The values in the table are not measured but calculated: Young's modulus, bulk modulus, volume per atom and formation energy for 20 crystals that contain phosphorus, obtained with PET-MAD-S 1.6 in UPET 0.3.1.

\begin{tabular}{lrrrrr}
\hline
crystal & structure & Young's modulus (GPa) & bulk modulus (GPa) & volume per atom (Å³) & formation energy (eV/atom) \\
\hline
WMoP3N & Cm & 285 & 161 & 13.5 & -0.28 \\
Ta4NbP5 & P-6m2 & 273 & 165 & 15.8 & -1.03 \\
Ta2Nb2AsP3 & C2 & 249 & 168 & 16.3 & -0.97 \\
Al2AsP & P-3m1 & 95 & 96 & 17.1 & -0.36 \\
AlIn5AsPN4 & Cm & 115 & 105 & 17.7 & -0.22 \\
Zr2Ge2PCl & P4mm & 167 & 111 & 18.4 & -0.99 \\
Al2Ga4Sb2PN3 & Pm & 88 & 78 & 18.6 & -0.29 \\
Ga5InP6 & P3m1 & 113 & 75 & 21.1 & -0.48 \\
Al3AsP2 & Cc & 112 & 75 & 21.3 & -0.69 \\
Ga10SbAs2P7 & Pm & 111 & 71 & 21.5 & -0.45 \\
In4Au3P7 & R3m & 54 & 78 & 23.5 & -0.05 \\
Al5InSbAs3P2 & P1 & 92 & 66 & 24.0 & -0.52 \\
AlGaIn6P8 & P1 & 88 & 68 & 24.3 & -0.41 \\
Al2GaSb2P & Cm & 86 & 59 & 26.0 & -0.35 \\
Ga4In6Sb3AsP6 & Pm & 77 & 59 & 26.4 & -0.30 \\
AlIn4As4P & R3m & 73 & 60 & 26.7 & -0.41 \\
In6SbAsP4 & C2 & 71 & 59 & 27.5 & -0.33 \\
GaInBiP & P3m1 & 46 & 45 & 28.7 & -0.04 \\
Ga2InBi2P & I-4m2 & 58 & 45 & 29.7 & -0.07 \\
In2SbP & Pmn2\_1 & 64 & 52 & 29.9 & -0.27 \\
\hline
\end{tabular}

Looking down the volume per atom column, the largest value belongs to In2SbP (29.9 Å³) and the smallest to WMoP3N (13.5 Å³). If we order the crystals by bulk modulus, the volume per atom mostly falls along the list. Not every pair follows this. Although Ta2Nb2AsP3 has a higher bulk modulus than WMoP3N (168 GPa against 161 GPa), its volume per atom is larger (16.3 Å³ against 13.5 Å³). The 3 crystals that contain nitrogen have a mean volume per atom of 16.6 Å³. The others have a mean of 23.4 Å³.